**Table of maximum atomic spin moment and gap between filled and empty levels for point defects in crystals that contain zinc**

The table below lists the maximum atomic spin moment and gap between filled and empty levels of 8 point defects in crystals that contain zinc, calculated with PBEsol in Quantum ESPRESSO 7.5.

| crystal | crystal structure | defect | max. spin moment of an atom (μB) | gap between filled and empty levels (eV) |
|---|---|---|---|---|
| ZnSiO3 | R3m | 8.33% N | 0.5 | 0.315 |
| Mg3ZnO4 | C2/m | Mg vacancy (site 2 of 2), cell of 31 atoms | 0.2 | 0.000 |
| ZnCdSn2O6 | R3 | Al-doped, cell of 40 atoms | 0.1 | 0.000 |
| MgZnO2 | P3m1 | Mn-doped, +3% biaxial strain in the (0001) plane, cell of 36 atoms | 3.9 | 0.107 |
| ZnSnO3 | R32 | Zn vacancy, cell of 39 atoms | 0.2 | 0.000 |
| Zn2GeO4 | I-42d | Ge vacancy, cell of 27 atoms | 0.7 | 0.123 |
| YZnGaO4 | R3m | Ag-doped, cell of 28 atoms | 0.4 | 0.155 |
| Zn4SiSnO8 | I-4 | Zn vacancy, cell of 27 atoms | 0.2 | 0.000 |

Averaged over the 3 crystals that contain tin, the gap between filled and empty levels is 0.000 eV. The remaining crystals average 0.140 eV. Crystals with a larger gap between filled and empty levels generally have a larger maximum atomic spin moment as well, although the trend is not without exceptions. The tendency does not hold for ZnSiO3 with 8.33% N and Mn-doped MgZnO2. The gap between filled and empty levels is 0.315 eV for ZnSiO3 with 8.33% N and 0.107 eV for Mn-doped MgZnO2, while the maximum atomic spin moment is 0.5 μB and 3.9 μB respectively, so the maximum atomic spin moment of ZnSiO3 with 8.33% N is smaller.